# Band gap, mean nearest-neighbour distance and density across crystals of space group P2, computed values

The table below lists the band gap, mean nearest-neighbour distance and density of 12 crystals of space group P2, all calculated with PBE in SIESTA.

```
crystal    band gap (eV)  mean nearest-neighbour distance (Å)  density (g/cm³)
TaNbMoSi6          0.000                               2.5684             6.92
ZrHf2MoO8          0.000                               2.0539             6.60
GeSn3O8            0.539                               2.0074             6.46
Y2TaNbO8           3.428                               1.9874             6.40
ZrHfGe2O8          2.992                               1.9542             5.84
CdHgW2O8           2.396                               1.9280             8.36
InCuW2O8           0.569                               1.9129             7.70
MgCdW2O8           2.986                               1.9121             7.12
LiInW2O8           2.784                               1.9034             7.05
MgZnW2O8           2.979                               1.8938             7.09
ZnCuW2O8           0.000                               1.8920             7.61
AlAuMo2O8          0.494                               1.8919             6.53
```

We looked for a trend between the band gap and the density here and found none worth stating.

Keep in mind that PBE tends to give band gaps below the measured values.